### Minimum direct gap, electron affinity and ionisation energy calculated for films with (110) faces

The 6 films with (110) faces in the table below were treated with HSE06+D3(BJ) in VASP, and their calculated minimum direct gap, electron affinity and ionisation energy are listed. All calculations were carried out on structures relaxed beforehand with PBE.

| crystal | crystal structure | film | minimum direct gap (eV) | electron affinity (eV) | ionisation energy (eV) |
|---|---|---|---|---|---|
| AlAs(110) | zinc blende | 8.1 Å | 2.4 | 4.0 | 5.8 |
| InAs(110) | zinc blende | 8.8 Å | 1.4 | 3.9 | 5.3 |
| CuCl(110) | zinc blende | 9.6 Å | 2.7 | 3.8 | 6.5 |
| InSb(110) | zinc blende | 4.7 Å | 1.9 | 3.5 | 5.2 |
| LuN(110) | rock salt | 10.1 Å | 1.6 | 2.1 | 3.7 |
| CsCl(110) | rock salt | 7.5 Å | 5.0 | 1.2 | 6.2 |

In general, the minimum direct gap tends to be larger where the ionisation energy is higher. This tendency is not without exceptions. InAs(110) has a higher ionisation energy than InSb(110) (5.3 eV against 5.2 eV), yet its minimum direct gap is smaller (1.4 eV against 1.9 eV). Values of the ionisation energy range from 3.7 eV for LuN(110) to 6.5 eV for CuCl(110).